## The density and volume per atom of crystals of three elements

Below are calculated values for 13 crystals of three elements. The table gives the density and volume per atom, computed with PBE in VASP.

| crystal | structure | density (g/cm³) | volume per atom (Å³) |
|---|---|---|---|
| GeSbTe3 | P6/mmm | 4.847 | 39.5 |
| Pb3TeSe2 | P-3m1 | 7.932 | 31.6 |
| Ca4AlO | I422 | 2.047 | 27.5 |
| ZnBe2Te3 | P6_3mc | 5.179 | 24.9 |
| YCuAs | P4/nmm | 5.993 | 21.0 |
| BeCdS4 | I222 | 3.432 | 20.1 |
| Ga2BAs3 | Cc | 5.200 | 20.0 |
| GdSeO | P4/nmm | 7.076 | 19.7 |
| Ga4SbN3 | Pmm2 | 6.081 | 15.1 |
| AuCF | P4/mmm | 9.065 | 13.9 |
| Zr2SiC2 | Immm | 6.057 | 12.9 |
| Be3CdF2 | P6/mmm | 4.009 | 12.2 |
| ZnBe4Se | F-43m | 4.357 | 11.5 |

At the top of the range in density is AuCF, with 9.065 g/cm³. At the bottom is Ca4AlO, with 2.047 g/cm³. Here the volume per atom and the density seem unrelated. Neither tracks the other in a clear way. We compute density from two numbers: the mean atomic mass and the volume per atom. The mass in u divided by the volume in Å³, times 1.6605, gives g/cm³.